The table lists the density of states near the Fermi level, density and mean nearest-neighbour distance of 6 crystals that contain tantalum, calculated with SOGGA11 in VASP 6.6.1. The mean atomic mass is not a calculated result but follows from the formula.

```json
[
  {"crystal": "Ta3MoN4", "structure": "P-6m2", "DOS within 0.2 eV of the Fermi level (states/eV per atom)": 0.376, "mean atomic mass (u)": 86.85, "density (g/cm³)": 13.6, "mean nearest-neighbour distance (Å)": 2.2085},
  {"crystal": "TaN", "structure": "rock salt", "DOS within 0.2 eV of the Fermi level (states/eV per atom)": 0.409, "mean atomic mass (u)": 97.48, "density (g/cm³)": 15.2, "mean nearest-neighbour distance (Å)": 2.1995},
  {"crystal": "TaMo7", "structure": "P4/mmm", "DOS within 0.2 eV of the Fermi level (states/eV per atom)": 0.538, "mean atomic mass (u)": 106.57, "density (g/cm³)": 11.2, "mean nearest-neighbour distance (Å)": 2.7342},
  {"crystal": "TaP", "structure": "rock salt", "DOS within 0.2 eV of the Fermi level (states/eV per atom)": 0.728, "mean atomic mass (u)": 105.96, "density (g/cm³)": 10.5, "mean nearest-neighbour distance (Å)": 2.5567},
  {"crystal": "TaWSiC", "structure": "R3m", "DOS within 0.2 eV of the Fermi level (states/eV per atom)": 0.731, "mean atomic mass (u)": 101.22, "density (g/cm³)": 12.0, "mean nearest-neighbour distance (Å)": 2.2875},
  {"crystal": "TaAs", "structure": "rock salt", "DOS within 0.2 eV of the Fermi level (states/eV per atom)": 0.826, "mean atomic mass (u)": 127.94, "density (g/cm³)": 11.4, "mean nearest-neighbour distance (Å)": 2.6523}
]
```

Crystals with a higher mean atomic mass mostly have a higher density of states near the Fermi level as well. The tendency fails for TaMo7 and TaWSiC. Although TaMo7 has the higher mean atomic mass, 106.57 u against 101.22 u, its density of states near the Fermi level of 0.538 states/eV per atom is lower than the 0.731 states/eV per atom of TaWSiC. TaAs has the highest density of states near the Fermi level, 0.826 states/eV per atom, while Ta3MoN4 has the lowest, 0.376 states/eV per atom.